Films that contain aluminium: surface energy and work function

We report here the surface energy and work function of 7 films that contain aluminium, each calculated with PBEsol in GPAW with local orbitals.

```
crystal          crystal structure    film  surface energy (J/m²)  work function (eV)
GaAlSb2(010)                    Cm   5.5 Å                   0.33               4.219
AlGaBSb3(11-20)               P3m1   6.2 Å                   0.47               4.322
AlInSbAs(11-20)                R3m   7.8 Å                   0.49               3.881
AlGaAu(110)                   P4mm   8.6 Å                   0.90               4.698
ZnAl4Cu(100)                  I422   9.1 Å                   1.25               4.240
AlCoCu(110)           half-Heusler   5.8 Å                   1.83               4.420
Al2CoCu(110)                P4/mmm  10.1 Å                   1.84               4.755
```

Al2CoCu(110) shows the largest work function in the set, 4.755 eV, and AlInSbAs(11-20) the smallest, 3.881 eV. With few exceptions, the surface energy is higher where the work function is larger. Exceptions do occur. GaAlSb2(010) has a larger work function than AlInSbAs(11-20) (4.219 eV against 3.881 eV), yet its surface energy is lower (0.33 J/m² against 0.49 J/m²). Similar work functions do not guarantee similar surface energies: GaAlSb2(010) and ZnAl4Cu(100) have work functions of 4.219 eV and 4.240 eV but surface energies of 0.33 J/m² and 1.25 J/m².